Crystals that contain aluminium: formation energy, Debye temperature, elastic constant C44 and minimum optical phonon frequency

For 20 crystals that contain aluminium we calculated the formation energy, Debye temperature, elastic constant C44 and minimum optical phonon frequency with PET-OMAD-S, using UPET 0.3.1. The results are collected in the table below.

```
crystal                formation energy (eV/atom)  elastic Debye temperature (K)  C44 (GPa)  min. optical phonon at Γ (cm⁻¹)
Sc6AlN7 (R-3m)                            −1.9700                         888.03      147.5                               96
Sc4AlN5 (R-3m)                            −1.9176                         892.90      144.8                              127
YSc2AlN4 (P4/mmm)                         −1.7131                         799.64      137.1                             −187
ScAl2GaN4 (P3m1)                          −1.2825                         640.10       60.4                               54
ScAl2InN4 (P4mm)                          −1.0367                         504.31       13.0                               14
Li2AlGaSe4 (I-4)                          −0.9680                         244.67       25.2                               69
Al3GaPN3 (P3m1)                           −0.8394                         632.85       69.8                              110
AlBPN (P3m1)                              −0.8040                         850.97       69.0                              169
AlInPt (half-Heusler)                     −0.5870                         212.63       27.5                              163
Al2CuIr (P4/mmm)                          −0.5695                         382.86      110.9                              122
Al3InAs2N2 (P-4m2)                        −0.5414                         378.57       41.5                               49
Al2InP2N (P3m1)                           −0.4269                         426.60       34.4                               69
Al3In3P2N4 (P3m1)                         −0.3589                         399.98       38.3                               44
Nb6AlP (Pm-3)                             −0.3251                         378.74       54.8                               92
SrAl2Bi2 (P6_3/mmc)                       −0.2561                         207.91       26.4                               33
NbAl10W (R-3)                             −0.1952                         562.04      103.9                              129
Al4Sb3As (P-43m)                          −0.1793                         297.48       39.4                               71
TiAl (P-3m1)                              −0.1538                         504.20       60.2                              106
Al2GaSb3 (P3m1)                           −0.1182                         262.64       24.2                               43
AlB12C2 (R-3m)                            −0.0499                        1362.24      137.9                             −176
```

Crystals with a higher elastic constant C44 generally have a higher Debye temperature as well. This tendency is not without exceptions. Al4Sb3As has a higher elastic constant C44 than ScAl2InN4 (39.4 GPa against 13.0 GPa), yet its Debye temperature is lower (297.48 K against 504.31 K).

Al2CuIr also departs from the trend when compared with ScAl2GaN4, as it combines a higher elastic constant C44 (110.9 GPa versus 60.4 GPa) with a lower Debye temperature (382.86 K versus 640.10 K). Separating the table into the 5 crystals that contain scandium and the others gives mean Debye temperatures of 745.00 K and 473.63 K respectively.

By convention, imaginary phonon frequencies are reported here as negative numbers, and their appearance signals that the structure is not stable in this form.